Formation energy, density and mean nearest-neighbour distance of crystals of two elements

I calculated the formation energy, density and mean nearest-neighbour distance of 7 crystals of two elements with MACE-MPA-0, using MACE, and the values are collected in the table below. Unlike the other columns, the mean atomic mass needs no calculation. The formula determines it.

```
crystal  structure  formation energy (eV/atom)  density (g/cm³)  mean nearest-neighbour distance (Å)  mean atomic mass (u)
CoRh         P-6m2                        0.06            10.43                               2.5335                 80.92
HgPt        P4/mmm                        0.05            18.16                               2.9181                197.84
FeCo3       P4/mmm                        0.03             8.49                               2.4801                 58.16
Mg3Sc         Imm2                        0.01             2.09                               3.1831                 29.47
MoC      NiAs type                       −0.02             8.70                               2.1952                 53.98
LiC6        P6/mmm                       −0.12             2.20                               1.5657                 11.29
GeO2          C2/c                       −1.77             3.40                               1.7507                 34.88
```

Mg3Sc comes out on top in mean nearest-neighbour distance at 3.1831 Å, while LiC6 sits at the bottom with 1.5657 Å. Where the mean nearest-neighbour distance is larger, the formation energy is mostly higher as well. One case that goes against this is Mg3Sc and CoRh: Mg3Sc has the larger mean nearest-neighbour distance of the two (3.1831 Å against 2.5335 Å), yet its formation energy of 0.01 eV/atom is lower than the 0.06 eV/atom of CoRh.